The entries in the table are the density, lattice parameter a and Fermi velocity of 16 crystals with the Heusler structure, computed with LDA in VASP 6.6.1.

| crystal | density (g/cm³) | a (Å) | mean Fermi velocity (×10⁵ m/s) |
|---|---|---|---|
| LiAlAu2 | 12.180 | 6.16 | 13.029 |
| TiNi2Pt | 12.104 | 5.83 | 2.709 |
| NiAg2Sn | 10.338 | 6.32 | 7.005 |
| Li2AuBi | 10.336 | 6.46 | 10.985 |
| TiPd2Sn | 9.931 | 6.33 | 3.372 |
| ZnNi2Ge | 9.272 | 5.68 | 6.666 |
| CrCo2Ge | 9.143 | 5.61 | 1.648 |
| MnGa2Ni | 9.110 | 5.69 | 3.565 |
| ScNi2Sb | 8.257 | 6.11 | 3.815 |
| LiPdSn2 | 8.054 | 6.61 | 7.854 |
| Li2AgBi | 7.996 | 6.50 | 7.607 |
| Li2CuBi | 7.587 | 6.31 | 7.483 |
| TiAlMo2 | 7.497 | 6.18 | 3.153 |
| Ti2MnCr | 6.676 | 5.86 | 3.398 |
| Li2AgSb | 6.260 | 6.37 | 6.795 |
| Li2MgIn | 3.649 | 6.53 | 10.004 |

The lattice parameter a ranges from 5.61 Å for CrCo2Ge to 6.61 Å for LiPdSn2. The Fermi velocity and the lattice parameter a go roughly hand in hand: a higher Fermi velocity usually comes with a larger lattice parameter a.

The trend does not hold for LiAlAu2 and Li2AgSb. With 13.029 ×10⁵ m/s, LiAlAu2 has the higher Fermi velocity (against 6.795 ×10⁵ m/s for Li2AgSb), but its lattice parameter a is smaller: 6.16 Å against 6.37 Å. The series Li2CuBi 6.31 Å, Li2AgBi 6.50 Å, Li2AuBi 6.46 Å replaces a single element by the next one down its group, yet the lattice parameter a does not move steadily up or down. Among the entries, 7 crystals contain lithium. Their lattice parameter a averages 6.42 Å, while the others average 5.96 Å.